Young's moduli of crystals that contain germanium

The 7 crystals that contain germanium in the table are listed with their Young's moduli. These were obtained from calculations with PET-OMat-S in UPET. Mean atomic masses are obtained from the formulas, independently of any calculation.

```
crystal,structure,Young's modulus (GPa),mean atomic mass (u)
Fe3GePb2,P-6m2,92.65,109.09
Sr2Al2GaGe,Pmm2,83.99,61.93
Si2Ge3Sn5,Cm,75.56,86.76
CoPdSiGe,Pmn2_1,163.78,66.52
NiPt2RuGe4,Pm,139.92,105.06
Si3GeC2,Pm,222.95,30.15
ZrHf5Ni3Pt3Ge6,Pmm2,175.02,121.15
```

Between the mean atomic mass and the Young's modulus there is no clear relation in this data. The Young's modulus ranges from 75.56 GPa for Si2Ge3Sn5 to 222.95 GPa for Si3GeC2.